# A table of computed densities of states near the Fermi level for crystals of four elements

Using RPBE in GPAW, we computed the densities of states near the Fermi level of 9 crystals of four elements. The table summarizes these results. Structural relaxation preceded these calculations and used PBE. We list the mean atomic mass for reference. It derives from the formula, not from the calculations.

```
crystal     structure  DOS within 0.2 eV of the Fermi level (states/eV per atom)  mean atomic mass (u)
Ba2TiMoO6      P4/mmm                                                        0.3                    51
Co3PdSi3Ge         R3                                                        0.4                    55
BaCoSO           Cmcm                                                        0.4                    61
HfTiCN         P4/mmm                                                        0.3                    63
Al3NiCuRu3       Amm2                                                        0.9                    63
TiAl2Ni2W        Imm2                                                        1.0                    67
CoPbSO           Cmcm                                                        0.4                    79
SrZrGaSb         Amm2                                                        0.6                    93
TaNbAsP          P3m1                                                        0.2                    95
```

The density of states near the Fermi level and the mean atomic mass show no clear relation in this table. The density of states near the Fermi level reaches its maximum of 1.0 states/eV per atom for TiAl2Ni2W. Its minimum, 0.2 states/eV per atom, belongs to TaNbAsP.